Results for point defects in crystals that contain aluminium: defect formation energy, maximum shift of a host atom and outward shift of the neighbours

The table lists 19 point defects in crystals that contain aluminium with their defect formation energy, maximum shift of a host atom and outward shift of the neighbours. All values were calculated with PET-OMAD-S in UPET.

| crystal | crystal structure | defect | defect formation energy (eV) | max. shift of a host atom (Å) | mean outward shift of neighbours (Å) |
|---|---|---|---|---|---|
| Sc3AlN4 | Pmmm | N vacancy (site 3 of 3), +0.75% biaxial strain in the (100) plane, cell of 31 atoms | 4.3 | 0.07 | 0.1 |
| AlRu | P4/mmm | Ru-on-Al antisite, −2.4% biaxial strain in the (001) plane, cell of 32 atoms | 3.0 | 0.02 | 0.0 |
| Ti4Al2CN | P-3m1 | Al vacancy, cell of 31 atoms | 2.7 | 0.04 | 0.0 |
| AlGa3P2N2 | P3m1 | Ga vacancy (site 1 of 3), cell of 31 atoms | 2.1 | 0.44 | 0.1 |
| AlGaInP3 | P3m1 | P-on-Ga antisite, cell of 24 atoms | 2.0 | 0.20 | 0.0 |
| Al2Cu | antifluorite | Cu vacancy, cell of 47 atoms | 1.5 | 0.04 | 0.0 |
| AlPt | CsCl type | Pt vacancy, cell of 31 atoms | 1.2 | 0.06 | -0.1 |
| Al2Au | I4/mcm | Al-on-Au antisite, cell of 24 atoms | 1.1 | 0.19 | 0.0 |
| BaAl2 | cubic Laves | Al vacancy, cell of 23 atoms | 0.9 | 0.20 | 0.2 |
| MgAlAu2 | P6_3/mmc | Au-on-Al antisite, cell of 32 atoms | 0.9 | 0.11 | 0.1 |
| AlInSbN | P3m1 | In-on-Sb antisite, cell of 36 atoms | 0.8 | 0.15 | 0.0 |
| Al13Os4 | C2/m | Os-on-Al antisite (site 5 of 7), cell of 34 atoms | 0.7 | 0.17 | 0.0 |
| ZrAl3 | I4/mmm | Zr vacancy, cell of 39 atoms | 0.6 | 0.15 | -0.1 |
| Ti2AlMo | Heusler | Mo-on-Ti antisite, cell of 32 atoms | 0.5 | 0.04 | 0.0 |
| AlCu | R-3m | Al-on-Cu antisite, cell of 32 atoms | 0.1 | 0.08 | 0.0 |
| Al11Ga | Amm2 | Ga-on-Al antisite (site 8 of 8), cell of 36 atoms | 0.0 | 0.01 | 0.0 |
| LaAlSi | I4_1md | Si-on-Al antisite, cell of 30 atoms | -0.2 | 0.12 | 0.0 |
| TiTaAl6 | Cmmm | Ti-on-Ta antisite, cell of 32 atoms | -0.4 | 0.02 | 0.0 |
| AlIn5P6 | Cm | Al-on-In antisite (site 3 of 5), cell of 24 atoms | -0.7 | 0.14 | -0.1 |

The maximum shift of a host atom spans a range from 0.01 Å for the Ga-on-Al antisite in Al11Ga to 0.44 Å for the Ga vacancy in AlGa3P2N2. Knowing the maximum shift of a host atom of a crystal in this table does not tell us much about its outward shift of the neighbours. The 3 crystals that contain phosphorus have a mean maximum shift of a host atom of 0.26 Å. For the others, the mean is 0.09 Å. The defect energies are for neutral defects. Atoms are taken to be exchanged with the pure elements.